Volume per atom, net spin moment per atom and band gap of crystals that contain molybdenum

Calculated values, r2SCAN+rVV10 in VASP: volume per atom, net spin moment per atom and band gap for 11 crystals that contain molybdenum, one row per crystal. Some of these crystals exist only on paper, and nothing in these calculations tells me whether they can be made.

```
crystal     structure  volume per atom (Å³)  net moment per atom (μB)  band gap (eV)
ReMoTe4         P-6m2                 25.97                     0.161            0.0
VMoP2I2         P-6m2                 24.60                     0.500            0.0
ReMoS4          P-6m2                 18.04                     0.144            0.0
VMoP2F2         P-6m2                 13.99                     0.110            0.0
MoBr3        P6_3/mcm                 28.40                     0.572            0.0
VMoSe2S2        P-6m2                 19.25                     0.166            0.2
Mn3MoO6           R-3                 11.42                     1.500            0.3
AgMoP2Se6          C2                 23.86                     0.300            0.9
Sr2NiMoO6       Fm-3m                 12.04                     0.200            1.7
BaSrNiMoO6      F-43m                 12.49                     0.200            1.9
Ba2NiMoO6       Fm-3m                 12.90                     0.200            2.1
```

Mn3MoO6 has the largest net spin moment per atom in the table (1.500 μB), and VMoP2F2 has the smallest net spin moment per atom (0.110 μB). The band gap does not follow the net spin moment per atom in any obvious way here.